Using LAK as implemented in VASP, we obtain the band gaps of 9 crystals of space group Imm2 that contain antimony, shown in the table. The calculations start from structures relaxed with PBEsol. The calculations do not produce the mean atomic mass, which follows from the chemical formula.

| crystal | band gap (eV) | mean atomic mass (u) |
|---|---|---|
| K2La2BiSb | 0.000 | 114 |
| InSb2AsTe4Se2 | 0.000 | 110 |
| TaNbSb2 | 0.000 | 129 |
| BiSb3Te5Se | 0.000 | 129 |
| AlIn2Sb2P | 0.798 | 89 |
| AlGa2Sb2As | 0.880 | 81 |
| AlIn2Sb3 | 0.980 | 104 |
| Sc2Al2GaSb5 | 1.059 | 82 |
| Al2InSbAs2 | 1.186 | 73 |

The mean band gap is 0.981 eV among the 5 crystals that contain aluminium and 0.000 eV among the others. Crystals with a larger band gap tend to have a lower mean atomic mass, although the trend is not strict. The tendency does not hold for AlIn2Sb3 and AlIn2Sb2P. With a band gap of 0.980 eV, AlIn2Sb3 exceeds AlIn2Sb2P (0.798 eV) in this respect, but its mean atomic mass of 104 u is higher than that of AlIn2Sb2P, which is 89 u.